# Point defects in crystals that contain oxygen: gap between filled and empty levels and defect formation energy

The table below lists the gap between filled and empty levels and defect formation energy of 14 point defects in crystals that contain oxygen, calculated with PBEsol in GPAW 26.7.0.

| crystal | crystal structure | defect | gap between filled and empty levels (eV) | defect formation energy (eV) |
|---|---|---|---|---|
| Cu8SO3 | P-42m | Cu vacancy (next to 2 O), cell of 23 atoms | 0.00 | 0.4 |
| AgAuO | Cmme | Au-on-Ag antisite, cell of 24 atoms | 0.40 | 0.5 |
| MgHfO3 | R3c | O interstitial, cell of 41 atoms | 4.14 | 1.5 |
| BaSrTi2O6 | Cm | O interstitial, cell of 31 atoms | 1.90 | 1.6 |
| BaTiO3 | P4mm | O interstitial, cell of 31 atoms | 1.80 | 1.8 |
| MgAlInO4 | R3m | Mg-on-Al antisite, cell of 28 atoms | 0.00 | 3.1 |
| ZnSiO3 | R32 | H interstitial, cell of 41 atoms | 0.00 | 3.2 |
| SnSiO4 | P2_1 | O vacancy (site 3 of 4), cell of 23 atoms | 1.95 | 3.4 |
| AlInCu2O4 | P-3m1 | In-on-Al antisite, cell of 32 atoms | 0.71 | 3.4 |
| Si2SnO6 | C2 | O vacancy (site 3 of 3), cell of 35 atoms | 3.23 | 3.5 |
| MgZn2CdO4 | P3m1 | O vacancy (next to 3 Mg and 1 Zn), cell of 31 atoms | 0.47 | 5.1 |
| Mg2TiGeO6 | R3 | Ge interstitial, cell of 41 atoms | 1.51 | 5.2 |
| Mg6ZnCdO8 | P4/mmm | Mg vacancy (site 1 of 3), cell of 31 atoms | 0.00 | 6.7 |
| AlInO3 | R32 | In vacancy, cell of 39 atoms | 0.05 | 7.5 |

The In vacancy in AlInO3 has the highest defect formation energy in the table, 7.5 eV, and the Cu vacancy in Cu8SO3 the lowest, 0.4 eV. Comparing the gap between filled and empty levels with the defect formation energy, there is no clear relation between them for this set of crystals. The 3 crystals that contain zinc have a mean defect formation energy of 5.0 eV, the others one of 2.9 eV. For these energies, the defects are taken as neutral, and any atoms added or removed are exchanged with the pure elements.